This table gives 16 films with (11-20) faces and their band gap and surface energy. All values come from PBE calculations run in GPAW.

```
crystal	crystal structure	film	band gap (eV)	surface energy (J/m²)
Al2InSb2As(11-20)	P3m1	4.4 Å	1.5	0.36
Cs2PtI3Cl3(11-20)	R3m	12.1 Å	1.2	0.06
Sn2TeSe(11-20)	R-3m	4.4 Å	1.1	0.14
CdSe(11-20)	NiAs type	6.1 Å	1.0	0.24
InBSbP(11-20)	P3m1	7.9 Å	0.8	0.39
Si6SnC(11-20)	R3m	3.8 Å	0.2	0.78
Al(11-20)	hcp	10.0 Å	0.0	0.97
CaV2As2(11-20)	P-3m1	5.9 Å	0.0	1.02
Nb2CO(11-20)	P-6m2	7.5 Å	0.0	2.49
HfAl(11-20)	WC type	7.7 Å	0.0	1.42
NiPdGe(11-20)	P3m1	6.1 Å	0.0	1.13
Cd2SeS(11-20)	R-3m	6.0 Å	0.0	0.61
ZrS(11-20)	WC type	3.5 Å	0.0	1.34
Zr(11-20)	hcp	8.1 Å	0.0	1.66
SiC(11-20)	P3m1	7.7 Å	0.0	2.56
AgAu(11-20)	WC type	8.7 Å	0.0	1.02
```

Most crystals with a higher surface energy show a smaller band gap. Al2InSb2As(11-20) and Sn2TeSe(11-20) are an exception. Al2InSb2As(11-20) has the higher surface energy (0.36 J/m² against 0.14 J/m²). Yet its band gap is larger, at 1.5 eV against 1.1 eV. The mean surface energy is 1.94 J/m² for the 3 crystals that contain carbon. It is 0.80 J/m² for the rest.